Calculated electronic permittivity, band gap and static permittivity of crystals that contain barium

Below are 8 crystals that contain barium, each with its electronic permittivity, band gap and static permittivity as calculated with PBE in VASP.

```
crystal      structure  electronic relative permittivity  band gap (eV)  static relative permittivity
BaNa2MgP2O8        P-3                              2.79           5.05                          11.1
BaCaF4          P4/mmm                              2.32           6.25                          10.6
BaYbPBr            R3m                              5.88           1.39                          15.0
Ba3MgNb2O9       P-3m1                              4.83           2.78                          51.0
BaReH9        P6_3/mmc                              3.72           3.85                          12.3
BaSrH3NO6          P-6                              2.82           2.86                           9.6
Ba3SrS4          Pm-3m                              4.78           2.22                          16.7
Ba2SnO4           Pbam                              4.36           1.98                          17.3
```

The largest band gap belongs to BaCaF4 (6.25 eV), the smallest to BaYbPBr (1.39 eV). The table shows a tendency for the band gap to decrease as the electronic permittivity increases. The tendency does not hold between Ba3MgNb2O9 and Ba2SnO4: the electronic permittivity is 4.83 for Ba3MgNb2O9 and 4.36 for Ba2SnO4, but the band gap is 2.78 eV for Ba3MgNb2O9 and 1.98 eV for Ba2SnO4, so Ba3MgNb2O9 has the larger band gap.

Calculations of this kind do not show whether all of these crystals can be made, and some of them exist only on paper.